The table summarizes the density of states near the Fermi level and mean nearest-neighbour distance computed for 16 films with (0001) faces, using the PBEsol method as implemented in GPAW 26.7.0.

| crystal | crystal structure | film | DOS within 0.2 eV of the Fermi level (states/eV per atom) | mean nearest-neighbour distance (Å) |
|---|---|---|---|---|
| InCu3O2(0001) | R-3m | 9.7 Å | 0.061 | 1.9263 |
| HfCu2P2(0001) | P-3m1 | 6.1 Å | 0.195 | 2.2946 |
| Li5In4(0001) | – | 9 Å, Li at the surface | 0.274 | 2.8580 |
| Ag3Au2(0001) | – | 12 Å, Ag at the surface | 0.283 | 2.8721 |
| Ag(0001) | P6_3/mmc | 11.7 Å | 0.288 | 2.8527 |
| Au(0001) | hcp | 21.9 Å | 0.312 | 2.8767 |
| Ge(0001) | P6_3/mmc | 5.0 Å | 0.319 | 2.8173 |
| Cu(0001) | P6_3/mmc | 18.7 Å | 0.328 | 2.5219 |
| Al(0001) | P6_3/mmc | 7.1 Å | 0.381 | 2.8264 |
| ZnGa2(0001) | – | 7 Å, Ga at the surface | 0.426 | 2.6120 |
| Li5Sn2(0001) | R-3m | 6.6 Å | 0.432 | 2.7074 |
| W2Mo5(0001) | – | 13 Å, Mo at the surface | 0.799 | 2.6062 |
| Co(0001) | – | 12 Å, Co at the surface | 0.842 | 2.4099 |
| CoIr(0001) | – | 8 Å, Ir at the surface | 1.125 | 2.4412 |
| Sc3Al(0001) | P6_3/mmc | 9.9 Å | 1.629 | 2.9883 |
| Pd(0001) | P6_3/mmc | 4.5 Å | 2.349 | 2.7357 |

For the crystals considered here, mean nearest-neighbour distance and density of states near the Fermi level vary largely independently of each other.